I ran PBEsol calculations in VASP for 17 point defects in crystals that contain rhenium and collected their distance to the site's neighbours and change in volume per atom in the table below.

| crystal | crystal structure | defect | mean distance to neighbours (Å) | change in volume (%) |
|---|---|---|---|---|
| Ti2ReB2 | P4/mbm | Pb-doped, cell of 30 atoms | 2.700 | 2.5 |
| ReMo3 | P4/mmm | 16.7% Ta | 2.714 | 1.5 |
| ReO3 | ReO3 type | Nb-doped, cell of 32 atoms | 1.937 | 1.2 |
| AgReO4 | I4_1/a | 12.5% Pb | 2.556 | 1.1 |
| Cs2ReCl6 | Fm-3m | Te-doped, cell of 36 atoms | 2.511 | 0.9 |
| ReTe2 | Pa-3 | 6.25% Bi | 2.826 | 0.7 |
| AlRe2 | I4/mmm | Ti-doped, cell of 27 atoms | 2.825 | 0.6 |
| ReSnTe2S2 | Imm2 | 8.33% As | 2.597 | 0.6 |
| TaRe2 | I4/mmm | Nb-doped, cell of 27 atoms | 2.746 | 0.6 |
| Re2MoO9 | Cmmm | 5.56% F | 1.992 | 0.5 |
| RuRe | P3m1 | 6.67% Pt | 2.709 | 0.3 |
| NaReO4 | I4_1/a | 12.5% N | 1.795 | 0.3 |
| AlRe3 | Cmcm | Ga-doped, cell of 24 atoms | 2.671 | 0.1 |
| Be4GaRe | F-43m | Ge-doped, cell of 48 atoms | 2.589 | 0.0 |
| MgTaZnRe | F-43m | Cr-doped, cell of 32 atoms | 2.714 | −0.3 |
| Re2MoSe4 | P1 | Ru-doped, cell of 28 atoms | 2.598 | −0.4 |
| ReMoO6 | P4mm | V-doped, cell of 32 atoms | 1.887 | −0.7 |

No crystal in the table exceeds Pb-doped Ti2ReB2 in change in volume per atom (2.5 %), and none falls below V-doped ReMoO6 (−0.7 %). I see no clear relation between change in volume per atom and distance to the site's neighbours in this table.